Here we have 12 crystals with the rock-salt structure, and for each of them the elastic constant C12, lattice parameter a and transverse speed of sound as calculated with r2SCAN. The calculations were run in the unnamed code.

```
crystal  C12 (GPa)  a (Å)  transverse speed of sound (km/s)
ScAs         35.50  5.474                              3.57
TiP          45.63  4.983                              4.64
LaBi         15.25  6.662                              1.96
CeS          14.61  5.686                              2.99
LaN          85.90  5.305                              3.25
ZnTe         41.73  5.729                              1.94
BaS          17.62  6.425                              2.47
SnSe         11.65  6.015                              2.30
LaP          29.95  6.071                              3.08
MgSe         37.01  5.472                              3.34
ThC          93.75  5.363                              2.71
ScN         111.38  4.498                              6.26
```

The highest elastic constant C12 in the table belongs to ScN, at 111.38 GPa, and the lowest to SnSe, at 11.65 GPa. The elastic constant C12 and the lattice parameter a tend to run against each other. Where the elastic constant C12 is higher, the lattice parameter a is mostly smaller. LaP does not fit this tendency: its elastic constant C12 is higher than that of CeS (29.95 GPa against 14.61 GPa), yet its lattice parameter a is larger (6.071 Å against 5.686 Å). Likewise, when we compare LaBi with SnSe, LaBi has the higher elastic constant C12 of the two, at 15.25 GPa versus 11.65 GPa, whereas its lattice parameter a, 6.662 Å, is larger than that of SnSe, which is 6.015 Å.